I calculated the band gaps of 9 crystals that contain sulfur with RPBE in GPAW, and the table below lists the results. I used structures relaxed with PBEsol as input for these calculations. The column with mean atomic mass is taken from the formula, not from any calculation. Measured band gaps are usually larger than those calculated with RPBE.

| crystal | mean atomic mass (u) | band gap (eV) |
|---|---|---|
| NiGeS2 (P-3m1) | 48.9 | 0.000 |
| AuBiS2 (P3m1) | 117.5 | 0.000 |
| CuSbS2 (R-3m) | 62.4 | 0.000 |
| NiPbS2 (P-3m1) | 82.5 | 0.000 |
| PbS (rock salt) | 119.6 | 0.345 |
| ZnCd3Se2S2 (P3m1) | 78.1 | 0.883 |
| Au3SbS3 (R3c) | 115.5 | 1.029 |
| Lu2CdS4 (spinel) | 84.4 | 1.179 |
| ZnS (P6_3mc) | 48.7 | 2.400 |

The mean atomic mass hardly differs between AuBiS2 (117.5 u) and Au3SbS3 (115.5 u), while the band gap does, 0.000 eV against 1.029 eV. There is no clear tendency linking the band gap to the mean atomic mass among these crystals.